# Point defects in crystals that contain nitrogen, change in volume per atom and distance to the site's neighbours from calculation

This table gives change in volume per atom and distance to the site's neighbours for 7 point defects in crystals that contain nitrogen, all values calculated with PET-OMAD-S in UPET 0.3.1.

| crystal | crystal structure | defect | change in volume (%) | mean distance to neighbours (Å) |
|---|---|---|---|---|
| Sc3InN4 | R-3m | Ge-doped, cell of 32 atoms | −1.90 | 2.1391 |
| Ti2CN | R-3m | V-doped, cell of 28 atoms | −0.72 | 2.1029 |
| MoN | P6_3/mmc | H-doped, cell of 32 atoms | −0.36 | 2.1286 |
| TaMoN2 | Pmm2 | 6.25% O | 0.36 | 2.2344 |
| InN | rock salt | C-doped, cell of 32 atoms | 0.59 | 2.3241 |
| TaNO | P2_1/c | 4.17% P | 1.54 | 2.3590 |
| Hf3CN2 | P-3m1 | 12.5% B | 1.61 | 2.2878 |

Distance to the site's neighbours and change in volume per atom tend to rise together, a larger distance to the site's neighbours mostly going with a larger change in volume per atom. Ge-doped Sc3InN4 departs from this: its distance to the site's neighbours is larger than that of V-doped Ti2CN (2.1391 Å against 2.1029 Å), yet its change in volume per atom is smaller (−1.90 % against −0.72 %). TaNO with 4.17% P has the largest distance to the site's neighbours in the table, at 2.3590 Å, and V-doped Ti2CN the smallest, at 2.1029 Å.